# Table of density of states near the Fermi level, lattice parameter a and Fermi velocity for crystals of the CsCl type

The table lists the density of states near the Fermi level, lattice parameter a and Fermi velocity of 8 crystals of the CsCl type, calculated with rVV10 in Quantum ESPRESSO.

\begin{tabular}{lrrr}
\hline
crystal & DOS within 0.2 eV of the Fermi level (states/eV per atom) & a (Å) & mean Fermi velocity (×10⁵ m/s) \\
\hline
ZrCu & 1.43 & 3.282 & 2.9 \\
LaIn & 0.61 & 3.968 & 3.3 \\
LaMg & 1.03 & 3.960 & 3.5 \\
GaRu & 0.98 & 3.044 & 4.4 \\
ScRu & 0.92 & 3.224 & 5.2 \\
AlRu & 0.84 & 3.023 & 5.3 \\
AlPt & 0.35 & 3.115 & 9.1 \\
ZnCu & 0.25 & 2.978 & 12.8 \\
\hline
\end{tabular}

A higher Fermi velocity mostly goes with a smaller lattice parameter a. The tendency does not hold for LaIn compared with ZrCu. With Fermi velocity values of 3.3 ×10⁵ m/s and 2.9 ×10⁵ m/s, their lattice parameters a are 3.968 Å and 3.282 Å, so the lattice parameter a of LaIn is larger. For LaIn, a lattice parameter a of 3.968 Å is obtained, the largest in the table. The smallest, 2.978 Å, is obtained for ZnCu. Among the 3 crystals that contain ruthenium, the lattice parameter a averages 3.097 Å, against 3.461 Å among the others.